Calculated mean nearest-neighbour distance, density of states near the Fermi level and formation energy of crystals that contain titanium

Calculations with PBEsol in Quantum ESPRESSO 7.5 supplied the mean nearest-neighbour distance, density of states near the Fermi level and formation energy of the 10 crystals that contain titanium shown in the table.

```
crystal	structure	mean nearest-neighbour distance (Å)	DOS within 0.2 eV of the Fermi level (states/eV per atom)	formation energy (eV/atom)
Ti3InGe	Pm-3m	2.523	1.000	0.127
Ti7V	P-6m2	2.794	1.348	0.066
TiTaNb2	Pmmm	2.811	1.623	0.032
Ti2W3	I4/mmm	2.702	1.171	-0.007
Ti2CoRuSb2	R3m	2.537	0.896	-0.546
Ti3Co3Si2Ge	P-62m	2.393	0.735	-0.771
TiTa2C3	P-3m1	2.192	0.315	-0.800
HfTiC2	Pmmn	2.194	0.148	-0.932
Ti3V2CN4	R3m	2.070	0.484	-1.497
Ti4CN3	Pm-3m	2.112	0.361	-1.725
```

Where the density of states near the Fermi level is higher, the mean nearest-neighbour distance is usually larger too. Take Ti3V2CN4 and HfTiC2. The density of states near the Fermi level of Ti3V2CN4 is higher, 0.484 states/eV per atom against 0.148 states/eV per atom, but its mean nearest-neighbour distance, 2.070 Å, is smaller than that of HfTiC2, 2.194 Å. The 4 crystals that contain carbon have a mean density of states near the Fermi level of 0.327 states/eV per atom. For the others, the mean is 1.129 states/eV per atom.